We calculated the density and Debye temperature of 17 crystals that contain ruthenium with CHGNet 0.3.0, using the chgnet package. The results are given in the table.

| crystal | structure | density (g/cm³) | elastic Debye temperature (K) |
|---|---|---|---|
| TiRu2PbO6 | R3 | 7.60 | 256.4 |
| VRu | CsCl type | 9.23 | 209.2 |
| ScRu | CsCl type | 7.32 | 231.2 |
| CsGaRu2O6 | P4/mmm | 6.18 | 434.5 |
| TaRuO4 | Cmmm | 8.26 | 320.0 |
| BaRuO3 | cubic perovskite | 7.11 | 395.9 |
| Li4Co3RuO8 | R-3m | 5.22 | 455.4 |
| La2AlRuO6 | P4/mmm | 6.99 | 350.6 |
| LaScRuBiO6 | R3 | 7.36 | 278.2 |
| Ti2FeRuO6 | R3 | 5.38 | 312.7 |
| Fe2RuBiO6 | R3 | 7.06 | 295.5 |
| AlRu | CsCl type | 7.89 | 340.2 |
| Ru3Mo | Cu3Au type | 11.51 | 242.5 |
| HfRu | CsCl type | 13.56 | 161.0 |
| Ba2TaRuO6 | Fm-3m | 7.82 | 326.4 |
| NbRu3 | Cu3Au type | 10.96 | 173.2 |
| FeRuBi2O6 | R3 | 8.52 | 228.7 |

The Debye temperature is highest for Li4Co3RuO8 and lowest for HfRu. There is a tendency for the Debye temperature to decrease as the density increases. For TaRuO4 and ScRu the order is not as expected. TaRuO4 has a higher density (8.26 g/cm³ against 7.32 g/cm³) and a higher Debye temperature (320.0 K against 231.2 K). Averaged over the 11 crystals that contain oxygen, the Debye temperature is 332.2 K. The other crystals average 226.2 K.